# Crystals that contain scandium: formation energy and effective electron mass

For 13 crystals that contain scandium, the table gives the formation energy and effective electron mass that Quantum ESPRESSO 7.5 yields at the PBEsol level. The column for mean atomic mass follows directly from each formula and involves no calculation of the crystal.

```
crystal	structure	mean atomic mass (u)	formation energy (eV/atom)	electron mass (mₑ)
Sc2O3	C2/m	27.58	-3.5886	2.474
La2YSc3O9	P3m1	43.04	-3.4300	1.776
ScAl2GaO6	R32	26.46	-2.9012	0.498
La2ScInO6	P4/mmm	53.36	-2.8664	0.671
ScZr2CuO6	I-42m	38.69	-2.7043	0.452
Y3Sc2InN6	P-3m1	46.29	-1.5803	0.323
Sc2AlN3	Imm2	26.49	-1.5779	0.907
ScAl3N4	Cm	22.74	-1.4973	0.313
Sc2Al2InN5	C2/c	32.87	-1.2586	0.449
YSc3In2N6	C2/m	44.79	-1.2469	0.310
ScAl2InN4	P3m1	33.72	-1.0993	0.282
ScCd2CuS4	I-42m	57.70	-0.8862	0.300
YScIn4N6	Cm	56.43	-0.5843	0.330
```

Of all entries, YScIn4N6 has the highest formation energy, at −0.5843 eV/atom, and Sc2O3 has the lowest, at −3.5886 eV/atom. Where the effective electron mass is larger, the formation energy is usually lower. YScIn4N6 and YSc3In2N6 run against this tendency: YScIn4N6 has the larger effective electron mass of the two (0.330 mₑ against 0.310 mₑ), yet its formation energy, −0.5843 eV/atom, is higher than that of YSc3In2N6, −1.2469 eV/atom. The effective electron mass barely separates ScZr2CuO6 (0.452 mₑ) from Sc2Al2InN5 (0.449 mₑ), yet their formation energy differs clearly, at −2.7043 eV/atom and −1.2586 eV/atom. The 5 crystals that contain oxygen have a mean formation energy of −3.0981 eV/atom, the others one of −1.2164 eV/atom.